# Computed volume per atom, longitudinal speed of sound and density across crystals that contain scandium

The table lists volume per atom, longitudinal speed of sound and density for 8 crystals that contain scandium. All values were calculated with WC in GPAW 26.7.0.

```
crystal                volume per atom (Å³)  longitudinal speed of sound (km/s)  density (g/cm³)
ScN (rock salt)                        11.1                                10.0            4.394
ScN (zinc blende)                      14.2                                 7.8            3.457
ScNiP (half-Heusler)                   14.8                                 7.0            5.032
LiSc2Co (Heusler)                      16.1                                 5.5            4.021
ScPdP (half-Heusler)                   17.4                                 5.7            5.787
ScNiSb (half-Heusler)                  18.3                                 5.6            6.815
ScPdAs (half-Heusler)                  18.6                                 5.1            6.737
ScNiBi (half-Heusler)                  19.6                                 4.5            8.848
```

Crystals with a larger volume per atom mostly have a lower longitudinal speed of sound. The trend is not strict. ScPdP goes against this. Its volume per atom is larger than that of LiSc2Co, 17.4 Å³ against 16.1 Å³. Yet its longitudinal speed of sound is higher: 5.7 km/s against 5.5 km/s. A mean longitudinal speed of sound of 5.6 km/s holds for the 5 crystals that have the half-Heusler structure. The remaining crystals average 7.8 km/s.